Here we compare 16 films that contain zirconium in terms of their surface energy and density of states near the Fermi level. The values were computed with r2SCAN, using VASP.

| crystal | crystal structure | film | surface energy (J/m²) | DOS within 0.2 eV of the Fermi level (states/eV per atom) |
|---|---|---|---|---|
| Zr2Fe(101) | I4/mcm | 8.3 Å | 1.930 | 1.13 |
| Zr3NbC2N2(11-20) | R-3m | 6.4 Å | 3.084 | 0.45 |
| ZrNi2Si2(100) | I4/mmm | 5.6 Å | 2.400 | 0.72 |
| ZrN(001) | rock salt | 13.7 Å | 1.554 | 0.30 |
| Zr2TaGe2(100) | P4/mbm | 10.4 Å | 2.449 | 0.75 |
| ZrVC2(11-20) | R-3m | 7.8 Å | 2.884 | 0.34 |
| Zr2CN(11-20) | R-3m | 8.2 Å | 3.126 | 0.25 |
| ZrC(001) | rock salt | 7.0 Å | 1.736 | 0.16 |
| ZrS(10-10) | NiAs type | 11.6 Å | 1.176 | 0.47 |
| ZrH(101) | P4_2/mmc | 8.1 Å | 1.636 | 0.78 |
| ZrTiN2(11-20) | P-6m2 | 9.1 Å | 2.546 | 0.41 |
| Zr2Ti2C3N(11-20) | R-3m | 4.7 Å | 3.372 | 0.35 |
| ZrTiSi4(010) | P-1 | 15.1 Å | 1.671 | 0.35 |
| ZrTiNbN3(010) | Imm2 | 4.4 Å | 1.431 | 0.45 |
| ZrGa2(010) | Cmmm | 6.4 Å | 1.244 | 0.33 |
| ZrCuSiAs(100) | P4/nmm | 7.3 Å | 1.717 | 0.43 |

- The surface energy spans a range from 1.176 J/m² for ZrS(10-10) to 3.372 J/m² for Zr2Ti2C3N(11-20).
- In this table, the density of states near the Fermi level and the surface energy show no clear relation to each other.
- Averaged over the 5 crystals that contain carbon, the surface energy is 2.840 J/m², compared with 1.796 J/m² for the remaining ones.